The table lists the formation energy, mean nearest-neighbour distance and band gap of 15 crystals that contain oxygen, calculated with PBE in SIESTA. Mean atomic mass is derived from composition and is not a calculated result.

| crystal | formation energy (eV/atom) | mean nearest-neighbour distance (Å) | mean atomic mass (u) | band gap (eV) |
|---|---|---|---|---|
| Sc3AlO6 (R3) | -3.408 | 1.99 | 26 | 4.3 |
| CuCrO2 (C2/m) | -1.459 | 1.90 | 37 | 1.3 |
| KNa2AgO2 (I4mm) | -1.058 | 2.24 | 37 | 1.6 |
| ZrO2 (P4_2/mnm) | -3.446 | 2.12 | 41 | 3.4 |
| Y4HfTi2SnO14 (C2/m) | -3.231 | 2.07 | 44 | 3.0 |
| ZrGe2SnO6 (P4/mmm) | -1.514 | 2.22 | 45 | 1.4 |
| LaMg2TaO6 (C2/m) | -2.855 | 2.03 | 46 | 3.0 |
| ZrHfO4 (I-4m2) | -3.509 | 2.08 | 56 | 4.0 |
| ZnCd3O4 (Pm-3m) | -1.240 | 2.33 | 58 | 0.0 |
| Ba2LaInCu2O7 (Pmm2) | -2.010 | 2.18 | 59 | 0.0 |
| Ba2ScTaO6 (Fm-3m) | -3.306 | 2.21 | 60 | 3.0 |
| NbSn2BiO6 (P4/mmm) | -1.417 | 2.25 | 64 | 0.0 |
| Ba3CaP2O (P4/mmm) | -1.363 | 2.73 | 76 | 0.0 |
| Hg3PBrO4 (P2_13) | -1.268 | 1.96 | 86 | 2.6 |
| Si2Bi2O (I4/mmm) | -0.232 | 2.15 | 98 | 0.0 |

As a rule, the formation energy is lower where the band gap is larger. KNa2AgO2 and Ba2LaInCu2O7 run against the tendency. KNa2AgO2 has the larger band gap, 1.6 eV against 0.0 eV, yet the higher formation energy, -1.058 eV/atom against -2.010 eV/atom. The same reversal holds for Hg3PBrO4 relative to CuCrO2: a larger band gap (2.6 eV against 1.3 eV) together with a higher formation energy (-1.268 eV/atom against -1.459 eV/atom).